# Crystals of space group P4mm that contain carbon compared by bulk modulus, minimum optical phonon frequency, lattice parameter a and Young's modulus

For 7 crystals of space group P4mm that contain carbon, the bulk modulus, minimum optical phonon frequency, lattice parameter a and Young's modulus were calculated with SevenNet-l3i5, using SevenNet 0.13.0. The results are collected in the table that follows.

```
crystal,bulk modulus (GPa),min. optical phonon at Γ (cm⁻¹),a (Å),Young's modulus (GPa)
Ti3VCN3,281.06,146.0,3.0046,368.11
Ti3NbCN3,294.01,137.0,3.0631,379.48
HfTi3CN3,275.84,120.1,3.0782,379.71
SmB5C,164.57,111.6,4.1421,160.00
Zr3Ti3In2C2,138.82,90.5,4.4359,147.54
Hf5Nb3C8,259.73,58.9,3.2515,416.81
Zn2Fe3Co3C2,190.53,47.1,3.7495,143.94
```

Of all the entries, Zr3Ti3In2C2 shows the largest lattice parameter a and Ti3VCN3 the smallest: 4.4359 Å against 3.0046 Å. The table points to an inverse tendency: the bulk modulus mostly declines as the lattice parameter a grows.

The trend fails for Ti3NbCN3 against Ti3VCN3: Ti3NbCN3 leads in lattice parameter a (3.0631 Å against 3.0046 Å), but its bulk modulus is higher (294.01 GPa against 281.06 GPa). Separating out the 3 crystals that contain nitrogen gives an average lattice parameter a of 3.0486 Å for this group and 3.8948 Å for all others.